We calculated the band gaps of 6 crystals that contain silver with r2SCAN+D3(BJ), using the unnamed code, and collect the results here. The crystal structures were relaxed beforehand with r2SCAN. Only the mean atomic mass is not a calculated result. It is obtained from the chemical formula.

| crystal | structure | band gap (eV) | mean atomic mass (u) |
|---|---|---|---|
| Cs2YAgF6 | Fm-3m | 3.892 | 57.66 |
| InAg3O2 | Cmme | 0.000 | 78.40 |
| GaAgSiSe4 | I-4 | 2.126 | 74.51 |
| ScZrAg3Hg3 | Pm | 0.000 | 132.69 |
| AlCu3Ag3Sn | Pm | 0.000 | 82.49 |
| Y2ScAg3O6 | C2/m | 2.742 | 53.53 |

On the whole, a higher mean atomic mass goes with a smaller band gap, but not in every case. The trend does not hold for Cs2YAgF6 and Y2ScAg3O6. With 57.66 u against 53.53 u, Cs2YAgF6 has the higher mean atomic mass, and still its band gap, at 3.892 eV, is larger than that of Y2ScAg3O6, at 2.742 eV.